Crystals of space group I4/mcm compared by density, volume per atom and formation energy

For 17 crystals of space group I4/mcm, the density, volume per atom and formation energy were calculated with MACE-MPA-0+D3(BJ), using MACE 0.3.16. The results are collected in the table that follows. The mean atomic mass in the table is not a result of the calculations. It follows directly from the chemical formula.

| crystal | mean atomic mass (u) | density (g/cm³) | volume per atom (Å³) | formation energy (eV/atom) |
|---|---|---|---|---|
| LaLuO3 | 72.38 | 8.40 | 14.3 | −3.71 |
| LaAlO3 | 42.78 | 6.50 | 10.9 | −3.58 |
| ScAlO3 | 23.99 | 4.26 | 9.4 | −3.33 |
| SrSnO3 | 50.87 | 6.28 | 13.4 | −2.51 |
| SrHfO3 | 62.82 | 7.61 | 13.7 | −3.65 |
| ScGaO3 | 32.54 | 5.19 | 10.4 | −2.60 |
| PbTiO3 | 60.61 | 8.17 | 12.3 | −2.50 |
| SrTiO3 | 36.70 | 5.08 | 12.0 | −3.39 |
| SrZrO3 | 45.37 | 5.32 | 14.2 | −3.48 |
| LuYO3 | 62.37 | 7.58 | 13.7 | −3.52 |
| CaZrO3 | 35.86 | 4.43 | 13.4 | −3.43 |
| ScInO3 | 41.55 | 5.34 | 12.9 | −2.18 |
| LaScO3 | 46.37 | 5.87 | 13.1 | −3.73 |
| LuScO3 | 53.58 | 6.76 | 13.2 | −3.18 |
| BaZrO3 | 55.31 | 6.06 | 15.2 | −3.47 |
| Ba3SiO5 | 57.79 | 5.63 | 17.0 | −3.11 |
| Ba3SnO5 | 67.86 | 6.01 | 18.7 | −2.53 |

Among these crystals, Ba3SnO5 has the largest volume per atom, at 18.7 Å³, and ScAlO3 the smallest, at 9.4 Å³. Broadly speaking, mean atomic mass and volume per atom increase together in this table. The tendency does not hold everywhere. For PbTiO3, the mean atomic mass is 60.61 u, above the 45.37 u of SrZrO3, but the volume per atom of PbTiO3, 12.3 Å³, is smaller than that of SrZrO3, 14.2 Å³. Replacing one element by its heavier neighbours in the same group does not move the volume per atom in a single direction: SrTiO3 12.0 Å³, SrZrO3 14.2 Å³, SrHfO3 13.7 Å³. For the 3 members of the table that contain barium, the mean volume per atom comes to 17.0 Å³. The other crystals reach a mean of 12.6 Å³.